The table collects the calculated density of states near the Fermi level and Fermi velocity of 6 crystals of two elements, obtained with LDA as implemented in CP2K. The calculations were carried out on structures that had already been relaxed with r2SCAN. Unlike the other quantities, the mean atomic mass was not calculated but derived from the formula.

| crystal | structure | DOS within 0.2 eV of the Fermi level (states/eV per atom) | mean atomic mass (u) | mean Fermi velocity (×10⁵ m/s) |
|---|---|---|---|---|
| Zr3In | I4/mmm | 0.938 | 97 | 3.10 |
| Zr2Cu | I4/mmm | 0.645 | 82 | 3.96 |
| In3Cu | Cu3Au type | 0.427 | 102 | 13.13 |
| CoSi2 | fluorite | 0.346 | 38 | 7.44 |
| AlCu3 | Cu3Au type | 0.299 | 54 | 10.50 |
| Cu2Ag | P-3m1 | 0.291 | 78 | 11.24 |

In most cases, the density of states near the Fermi level is lower where the Fermi velocity is higher. The tendency does not hold for In3Cu and AlCu3. With a Fermi velocity of 13.13 ×10⁵ m/s, In3Cu exceeds AlCu3 (10.50 ×10⁵ m/s), but its density of states near the Fermi level, 0.427 states/eV per atom, is higher than that of AlCu3, 0.299 states/eV per atom.